Table of refractive index and maximum zone-centre phonon frequency without LO shift for crystals of space group Cmcm

In Quantum ESPRESSO, we ran PBEsol calculations on 13 crystals of space group Cmcm. The table holds the resulting refractive index and maximum zone-centre phonon frequency without LO shift. Unlike the other columns, the mean atomic mass comes straight from the formula and not from the calculations.

```
crystal   long-wavelength refractive index  max. phonon at Γ, no LO shift (cm⁻¹)  mean atomic mass (u)
CsAu2Br3                               2.2                                   201                127.76
CaSO4                                  1.7                                  1126                 22.69
CsKCl2                                 1.6                                   189                 60.73
KCuO2                                  2.0                                   677                 33.66
NaIO2F2                                1.7                                   819                 36.65
BiCN2F                                 2.6                                  1998                 53.60
NaBF4                                  1.3                                  1087                 18.30
CsCu2I3                                2.2                                   160                106.78
PbBiClO2                               2.4                                   527                 96.73
KAgO2                                  2.0                                   590                 44.74
MgGeO3                                 2.0                                   724                 28.99
CsCuO2                                 2.0                                   664                 57.11
RbAuSe                                 2.2                                   236                120.47
```

Crystals with a higher maximum zone-centre phonon frequency without LO shift tend to have a lower mean atomic mass. BiCN2F and MgGeO3 go against this tendency. The maximum zone-centre phonon frequency without LO shift is 1998 cm⁻¹ for BiCN2F and 724 cm⁻¹ for MgGeO3, so it is higher for BiCN2F, but the mean atomic mass of BiCN2F is higher: 53.60 u compared with 28.99 u.

Among the crystals in the table, 3 contain fluorine. Their mean maximum zone-centre phonon frequency without LO shift is 1301 cm⁻¹, compared with 509 cm⁻¹ for all others. Of all crystals in the table, BiCN2F has the highest maximum zone-centre phonon frequency without LO shift (1998 cm⁻¹), and CsCu2I3 has the lowest maximum zone-centre phonon frequency without LO shift (160 cm⁻¹).